The table lists ionisation energy, electron affinity and minimum direct gap for 14 films with (010) faces. All values are calculated with HSE06@PBE in GPAW. Prior structure relaxation: r2SCAN.

```
crystal        crystal structure              film  ionisation energy (eV)  electron affinity (eV)  minimum direct gap (eV)
Ga6As5P(010)                  Cm            11.9 Å                     5.3                    3.75                    1.856
Cd5Se2S3(010)                 Cm             6.3 Å                     6.4                    3.91                    2.467
Ca2PbO4(010)                Pbam             4.9 Å                     6.1                    2.94                    3.214
SrSO3(010)                P2_1/m             7.9 Å                     6.6                    1.41                    5.661
PbF2(010)                   Pnma             7.7 Å                     7.6                    1.89                    5.740
Cd3Se2S(010)              Cmc2_1             3.7 Å                     6.3                    3.60                    2.661
Y2Si2O7(010)              P2_1/c             5.4 Å                     7.4                    2.02                    5.426
TlBS3(010)                P2_1/c            11.8 Å                     5.3                    2.49                    3.048
MgZn2Se3(010)               Imm2             6.1 Å                     6.8                    3.61                    3.173
LiInSe2(010)              Pna2_1            12.6 Å                     6.6                    3.91                    2.722
ZnSiAsP(010)                  Cc             7.7 Å                     5.7                    4.31                    1.560
Al2GaAs3(010)               Imm2            12.2 Å                     5.5                    3.86                    2.272
SiGe3(010)                  Imm2  19.6 Å, H-capped                     4.4                    3.55                    0.884
KClO3(010)                P2_1/m             8.4 Å                     7.7                    0.97                    6.926
```

Where minimum direct gap is larger, electron affinity is mostly smaller. Against the trend, LiInSe2(010) has a larger minimum direct gap than SiGe3(010), 2.722 eV against 0.884 eV, while its electron affinity of 3.91 eV is larger than the 3.55 eV of SiGe3(010). For the 4 crystals that contain oxygen, the mean electron affinity is 1.83 eV, compared with 3.49 eV for the rest.